## Crystals of space group Pm-3m that contain sulfur and their calculated elastic constant C11, volume per atom and elastic constant C12

Listed below are the calculated elastic constant C11, volume per atom and elastic constant C12 of 6 crystals of space group Pm-3m that contain sulfur. All values come from PET-OMAD-S calculations carried out in UPET.

```
crystal  C11 (GPa)  volume per atom (Å³)  C12 (GPa)
SrCa3S        37.1                  35.9       16.7
Na3SI         47.9                  29.1        6.7
Ca3SnS       105.1                  28.9        9.8
Ca3GeS       112.0                  28.0        2.9
Ca3SiS       125.1                  27.8        5.4
S            133.8                  16.2       61.8
```

Among these crystals, the volume per atom of SrCa3S is the largest, at 35.9 Å³. That of S is the smallest, at 16.2 Å³. Ranking the crystals by elastic constant C11 gives precisely the opposite sequence to ranking them by volume per atom, with no exception. The series Ca3SiS 27.8 Å³, Ca3GeS 28.0 Å³, Ca3SnS 28.9 Å³ exchanges one element for the next heavier member of its group. At each step, the volume per atom becomes larger.